### The Young's modulus and bulk modulus of crystals of space group Cm

The table below lists the Young's modulus and bulk modulus of 12 crystals of space group Cm. All values were calculated with PET-OMat-S in UPET.

```json
[
  {"crystal": "In5BiSb4", "Young's modulus (GPa)": 36.76, "bulk modulus (GPa)": 33.5},
  {"crystal": "BaMg2Al2", "Young's modulus (GPa)": 41.93, "bulk modulus (GPa)": 32.2},
  {"crystal": "AlIn5Sb6", "Young's modulus (GPa)": 46.42, "bulk modulus (GPa)": 40.7},
  {"crystal": "Sr2Mg3CdBi2Sb2", "Young's modulus (GPa)": 50.49, "bulk modulus (GPa)": 35.0},
  {"crystal": "AlGa2InSb3As", "Young's modulus (GPa)": 64.94, "bulk modulus (GPa)": 45.8},
  {"crystal": "MgZnCd2Co2O6", "Young's modulus (GPa)": 79.15, "bulk modulus (GPa)": 109.9},
  {"crystal": "Sn5C3", "Young's modulus (GPa)": 85.79, "bulk modulus (GPa)": 67.7},
  {"crystal": "AlIn2BP4", "Young's modulus (GPa)": 101.70, "bulk modulus (GPa)": 75.6},
  {"crystal": "HfIn2GeO7", "Young's modulus (GPa)": 105.02, "bulk modulus (GPa)": 116.7},
  {"crystal": "Si10GePb", "Young's modulus (GPa)": 118.81, "bulk modulus (GPa)": 75.4},
  {"crystal": "YInN2", "Young's modulus (GPa)": 209.97, "bulk modulus (GPa)": 150.0},
  {"crystal": "YSc2Al3N6", "Young's modulus (GPa)": 254.61, "bulk modulus (GPa)": 167.3}
]
```

The Young's modulus broadly follows the bulk modulus. MgZnCd2Co2O6 and Si10GePb form an exception. The bulk modulus of MgZnCd2Co2O6 (109.9 GPa) is higher than that of Si10GePb (75.4 GPa). Even so, the Young's modulus of MgZnCd2Co2O6 (79.15 GPa) is lower than that of Si10GePb (118.81 GPa).